### Density of states near the Fermi level and formation energy for crystals that contain platinum

The density of states near the Fermi level and formation energy given here for 11 crystals that contain platinum come from r2SCAN calculations in GPAW 26.7.0. The formula, not the calculation, gives the mean atomic mass.

| crystal | DOS within 0.2 eV of the Fermi level (states/eV per atom) | mean atomic mass (u) | formation energy (eV/atom) |
|---|---|---|---|
| Pt7Sb (Fm-3m) | 1.04 | 185.92 | -0.11 |
| NbPtIrW5 (Pmm2) | 0.95 | 174.93 | -0.06 |
| PtGe2 (P6/mmm) | 0.67 | 113.45 | 0.39 |
| Pt3SiGe (Cmcm) | 0.32 | 137.19 | -0.54 |
| CoPt3 (Cu3Au type) | 0.74 | 161.04 | -0.14 |
| TiPdPt2Si4 (Pm) | 0.51 | 82.10 | -0.57 |
| PdPtSi2 (Pmc2_1) | 0.23 | 89.42 | -0.58 |
| TiPtSi4 (Amm2) | 0.47 | 59.21 | -0.14 |
| Pt2Ge (P6_3/mmc) | 0.45 | 154.26 | -0.22 |
| Al4Ni2PtIr (Pmm2) | 0.33 | 76.58 | -0.82 |
| TiPt3Si4 (Pm) | 0.50 | 93.18 | -0.61 |

The highest formation energy belongs to PtGe2 (0.39 eV/atom), the lowest formation energy to Al4Ni2PtIr (-0.82 eV/atom). Formation energy and density of states near the Fermi level tend to rise together: a higher formation energy mostly means a higher density of states near the Fermi level. The tendency fails for Pt3SiGe compared with TiPt3Si4: formation energy -0.54 eV/atom against -0.61 eV/atom, yet density of states near the Fermi level 0.32 states/eV per atom against 0.50 states/eV per atom, so its density of states near the Fermi level is lower despite its higher formation energy.